### Elastic constant C33, longitudinal speed of sound, elastic constant C44 and bulk modulus of crystals that contain niobium

Using UPET with PET-MAD-S 1.6, we computed the elastic constant C33, longitudinal speed of sound, elastic constant C44 and bulk modulus of 8 crystals that contain niobium. The results are listed in the table.

```
crystal,structure,C33 (GPa),longitudinal speed of sound (km/s),C44 (GPa),bulk modulus (GPa)
HfNbN2,P-6m2,557.56,6.5,166.02,238.0
TiTa2NbN4,R3m,365.83,5.8,160.33,239.3
Ti2NbN3,I4/mmm,579.72,8.2,74.39,267.0
Nb4As3C,P3m1,314.76,6.3,146.96,176.7
Nb3VC2N2,P-6m2,560.54,7.2,85.91,220.7
TaNbSe8,P422,112.40,3.7,26.78,43.8
NbIrRu2,P4/mmm,336.38,5.5,184.85,253.1
Nb6CN2,P312,317.60,6.4,92.45,216.6
```

I found that a higher longitudinal speed of sound usually went together with a higher elastic constant C33. The trend was broken by Nb4As3C and NbIrRu2: although the longitudinal speed of sound of Nb4As3C (6.3 km/s) was higher than that of NbIrRu2 (5.5 km/s), its elastic constant C33 (314.76 GPa) was lower than that of NbIrRu2 (336.38 GPa). The highest elastic constant C33 in the table was found for Ti2NbN3, at 579.72 GPa, while the lowest elastic constant C33 was that of TaNbSe8, at 112.40 GPa.